Here we have 11 point defects in crystals that contain arsenic, and the table gives their substitution energy and distance to the site's neighbours as we calculate them with PBEsol in the unnamed code.

```
crystal      crystal structure                                                                defect  substitution energy (eV)  mean distance to neighbours (Å)
Y4ScAs5                   I4/m                                            Ca-doped, cell of 40 atoms                      0.67                             2.92
ZrPd7As2                I4/mmm                                            Au-doped, cell of 30 atoms                      0.67                             2.84
MgSnAsP             I2_12_12_1                                            Bi-doped, cell of 32 atoms                      1.21                             2.74
Ga2CuAsSe2               I-4m2                                            Bi-doped, cell of 30 atoms                      1.80                             2.64
AlAs                 NiAs type                                            Si-doped, cell of 36 atoms                      0.91                             2.59
Cu3AsS4                 Pmn2_1                                            Br-doped, cell of 32 atoms                      0.13                             2.58
OsAs2                     Pnnm                                            Sb-doped, cell of 24 atoms                      0.64                             2.58
Si3As4                    P31c                                            Al-doped, cell of 28 atoms                     −0.58                             2.47
BaCu4As2                  R-3m                                            Si-doped, cell of 28 atoms                      0.43                             2.47
TiAs                 NiAs type  Co-doped, −0.8% biaxial strain in the (0001) plane, cell of 36 atoms                      2.06                             2.46
Al3Ga2SbAs4                R3m                                            Zn-doped, cell of 40 atoms                      0.73                             2.44
```

Of all these crystals, Al-doped Si3As4 shows the lowest substitution energy at −0.58 eV, while Co-doped TiAs reaches 2.06 eV, the highest substitution energy here. Substitution energy goes up and down with no clear relation to distance to the site's neighbours in these crystals. With 2.47 Å for Si-doped BaCu4As2 and 2.46 Å for Co-doped TiAs, the distance to the site's neighbours barely differs, yet we get 0.43 eV and 2.06 eV for the substitution energy.

We treat all defects as neutral, and we take their energies for atoms exchanged with the pure elements.